## Computed density and mean nearest-neighbour distance for crystals of space group I-42m

Below are density and mean nearest-neighbour distance of 9 crystals of space group I-42m, calculated with PBEsol using GPAW. The mean atomic mass is not a computed result, it follows from the formula.

```
crystal,density (g/cm³),mean nearest-neighbour distance (Å),mean atomic mass (u)
VCu3O4,5.57,1.86,38.2
ZrHf2TiO8,8.00,1.98,52.0
SrNbAl2O6,5.48,1.98,33.0
HfAl2PbO6,8.61,2.00,53.6
BaHfAl2O6,7.21,2.02,46.6
KNb2BiO6,6.91,2.14,53.0
Cu10Hg2Sb4S13,5.72,2.30,66.9
ZrHf3S8,6.14,2.50,73.6
ZnCu2SiTe4,5.84,2.55,91.4
```

- Crystals with a larger mean nearest-neighbour distance mostly have a higher mean atomic mass too.
- SrNbAl2O6 breaks the pattern relative to VCu3O4, with a larger mean nearest-neighbour distance (1.98 Å vs 1.86 Å) but a lower mean atomic mass (33.0 u vs 38.2 u).
- At 2.55 Å, the mean nearest-neighbour distance of ZnCu2SiTe4 is the largest here. The mean nearest-neighbour distance of VCu3O4, 1.86 Å, is the smallest.